The table lists the calculated Young's modulus, bulk modulus and mean nearest-neighbour distance of 12 crystals that contain titanium, obtained at the SevenNet-0 level with SevenNet 0.13.0.

```
crystal         structure  Young's modulus (GPa)  bulk modulus (GPa)  mean nearest-neighbour distance (Å)
Li8TiGeO8            Amm2                  104.3               77.63                                 1.88
TiNiSn       half-Heusler                   95.7              123.15                                 2.58
LiYTi2O6           Pmn2_1                  148.9              126.74                                 1.93
TiPtSiGe               Pm                   88.4              133.97                                 2.57
ZrHfTiMoSi8            P2                  128.7              147.10                                 2.57
ZrTi2MoSi8           C222                  140.9              148.17                                 2.56
TiCrO4               Cmmm                  182.2              179.47                                 1.95
TiMnO4               Cmmm                  210.6              188.63                                 1.93
Ti2SiGeO8             I-4                  135.7              198.54                                 1.78
TiSi2SnO8            Pmmm                  273.3              224.38                                 1.85
TiNbO4             P2_1/c                  218.3              249.83                                 2.03
Zr3Hf2Ti2N7          C2/m                  290.2              276.09                                 2.20
```

The bulk modulus and the Young's modulus tended to go up together in this table. Not every pair followed this tendency. TiPtSiGe had the higher bulk modulus (133.97 GPa against 77.63 GPa for Li8TiGeO8), yet its Young's modulus was lower: 88.4 GPa against 104.3 GPa. The expected order also failed to hold for ZrHfTiMoSi8 and LiYTi2O6. It was ZrHfTiMoSi8 that had the higher bulk modulus, 147.10 GPa against 126.74 GPa, but the Young's modulus of ZrHfTiMoSi8 was lower, 128.7 GPa against 148.9 GPa for LiYTi2O6. The mean Young's modulus was 109.5 GPa for the 3 crystals that contain germanium and 187.6 GPa for the remainder.